Here we compare 11 crystals of three elements in terms of their minimum direct gaps. The values were computed with revPBE+D3(BJ), using Quantum ESPRESSO 7.5. These calculations start from structures previously relaxed with PBEsol. Unlike the other columns, the mean atomic mass is not calculated but read off from the formula.

| crystal | structure | minimum direct gap (eV) | mean atomic mass (u) |
|---|---|---|---|
| Li2HCl | R-3m | 4.2 | 13 |
| SiGeO4 | I4_1md | 3.2 | 27 |
| Si3SnO8 | Cmmm | 3.5 | 28 |
| Mg4Zn3O7 | R3m | 2.5 | 29 |
| CsSbF6 | R-3 | 5.4 | 46 |
| GaInO3 | R-3 | 2.0 | 47 |
| NaAgO | I4/mmm | 1.6 | 49 |
| Zn4SnS6 | Cc | 1.4 | 52 |
| Ga5SbP4 | I-4m2 | 0.8 | 59 |
| Zn2SeS | Cm | 1.8 | 60 |
| Li2Zn3Te4 | P-43m | 1.6 | 80 |

- The minimum direct gap is largest for CsSbF6 (5.4 eV) and smallest for Ga5SbP4 (0.8 eV).
- As a rule, crystals with a higher mean atomic mass tend to have a smaller minimum direct gap, though the tendency is not strict.
- One exception is CsSbF6: its mean atomic mass of 46 u is higher than that of SiGeO4 (27 u), but its minimum direct gap, 5.4 eV, is larger than the 3.2 eV of SiGeO4.
- A further exception involves Zn2SeS and Zn4SnS6: Zn2SeS has the higher mean atomic mass (60 u against 52 u), yet its minimum direct gap is larger than that of Zn4SnS6 (1.8 eV against 1.4 eV).